**Calculated degree of spin polarisation near the Fermi level, maximum atomic spin moment and density of states near the Fermi level for crystals that contain nitrogen**

Here are 6 crystals that contain nitrogen with their degree of spin polarisation near the Fermi level, maximum atomic spin moment and density of states near the Fermi level. The values come from LAK calculations run in VASP 6.6.1. Mean atomic mass comes from the formula alone, not from the calculations.

```
crystal,degree of spin polarisation (%),max. spin moment of an atom (μB),DOS within 0.2 eV of the Fermi level (states/eV per atom),mean atomic mass (u)
TiCrCN (P4/mmm),16.92,2.708,0.099,31
Ta2CrN3 (P-62m),54.70,2.209,0.233,76
HfCr2N3 (I4/mmm),22.17,2.923,0.242,54
Hf3VCN3 (Amm2),18.36,1.915,0.277,80
GaCo3N (Pm-3m),16.04,1.323,0.370,52
Mn3GaN (Pm-3m),63.26,3.805,0.382,50
```

Maximum atomic spin moment and degree of spin polarisation near the Fermi level tend to move together here. The crystals with a larger maximum atomic spin moment mostly show a higher degree of spin polarisation near the Fermi level. TiCrCN and Ta2CrN3 go against this. TiCrCN has the larger maximum atomic spin moment of the two (2.708 μB against 2.209 μB), yet its degree of spin polarisation near the Fermi level is lower: 16.92 % against 54.70 %. Of all the crystals here, GaCo3N has the smallest maximum atomic spin moment, 1.323 μB, and Mn3GaN the largest, 3.805 μB.